Calculated elastic constant C44 and density of crystals of space group R3m that contain phosphorus

The following table summarises elastic constant C44 and density for 8 crystals of space group R3m that contain phosphorus. The values were computed in VASP at the PBEsol level.

| crystal | C44 (GPa) | density (g/cm³) |
|---|---|---|
| InBPN | 52.42 | 5.155 |
| AlGaSbP | 31.81 | 4.219 |
| In5As3P2 | 24.98 | 5.272 |
| Ga5As4P | 39.88 | 5.095 |
| Ga3In2P5 | 36.44 | 4.446 |
| AlGaIn3P5 | 32.78 | 4.251 |
| Ga3In2As4P | 31.49 | 5.253 |
| ScCdPS | 8.92 | 3.659 |

No clear relation between the density and the elastic constant C44 is found in this table. The highest density in the table is found for In5As3P2 (5.272 g/cm³), the lowest for ScCdPS (3.659 g/cm³). Among the 3 crystals that contain arsenic, the density averages 5.207 g/cm³, against 4.346 g/cm³ among the others.